The table below lists 19 crystals of space group Pm. For each crystal it gives the density and mean nearest-neighbour distance. All values were calculated with PET-OMat-S in UPET.

| crystal | density (g/cm³) | mean nearest-neighbour distance (Å) |
|---|---|---|
| GaIn2BP4 | 4.30 | 2.24 |
| Ni2Pd4SiGe2 | 9.29 | 2.41 |
| Al2In2As3N | 4.94 | 2.29 |
| Co2Pd2SiGe | 9.09 | 2.36 |
| Si3Ge5C4 | 4.59 | 1.94 |
| Cr3TeO8 | 4.81 | 1.93 |
| HfGeSn4N8 | 6.11 | 1.99 |
| Hf2Ti2VSi3 | 7.38 | 2.56 |
| Co6Pd2Si7Ge | 6.80 | 2.31 |
| ZrSi2N4 | 3.91 | 1.80 |
| Pt5RuSiGe2 | 14.89 | 2.45 |
| HfTiV2Si4 | 6.26 | 2.48 |
| Zr3Si3N8 | 4.03 | 1.83 |
| CoIrW2Mo4 | 13.74 | 2.51 |
| NiCuAgSn | 9.32 | 2.68 |
| NiCu2Ag2PdSn2 | 9.62 | 2.70 |
| Zr3TiAl3Ga | 5.30 | 2.90 |
| Ti3CrCN3 | 5.50 | 2.07 |
| ZnGa6SiN8 | 5.64 | 1.90 |

Which crystal has the highest density? The answer is Pt5RuSiGe2, with 14.89 g/cm³. The lowest density is found for ZrSi2N4, with 3.91 g/cm³. Now compare the density with the mean nearest-neighbour distance. Crystals with a higher density mostly have a larger mean nearest-neighbour distance as well. This is a tendency, not a strict rule. The trend has exceptions, and Ni2Pd4SiGe2 and Zr3TiAl3Ga are one example. Ni2Pd4SiGe2 has a higher density than Zr3TiAl3Ga (9.29 g/cm³ versus 5.30 g/cm³). Still, the mean nearest-neighbour distance of Ni2Pd4SiGe2 is smaller (2.41 Å versus 2.90 Å). Now split the table into two groups. 3 crystals contain cobalt. Their mean density is 9.88 g/cm³. The remaining crystals have a mean density of 6.62 g/cm³.